I calculated the formation energies of 9 crystals of four elements with LDA in GPAW. The results are in the table. For completeness: the mean atomic mass is derived from the formula alone.

| crystal | mean atomic mass (u) | formation energy (eV/atom) |
|---|---|---|
| HfTl4SnF12 (P-3m1) | 74.59 | -2.710 |
| KTlTeCl6 (P4/nmm) | 64.86 | -1.207 |
| CsSc3Au2Te6 (C2/m) | 118.94 | -0.969 |
| CoNiSiGe (P4mm) | 54.59 | -0.393 |
| In2CuAgPt4 (P4/mmm) | 147.67 | -0.352 |
| Ga4SbAs2P (P-42m) | 72.68 | -0.253 |
| Mg2Co3Ni3C2 (P-4m2) | 42.55 | -0.172 |
| In4Sb2AsP (Ama2) | 101.09 | -0.133 |
| Os2P2IN (Pc) | 97.22 | 0.232 |

In this table the mean atomic mass and the formation energy show no clear relation. The formation energy is highest for Os2P2IN (0.232 eV/atom) and lowest for HfTl4SnF12 (-2.710 eV/atom). The mean formation energy is -0.051 eV/atom for the 3 crystals that contain phosphorus and -0.967 eV/atom for the remainder.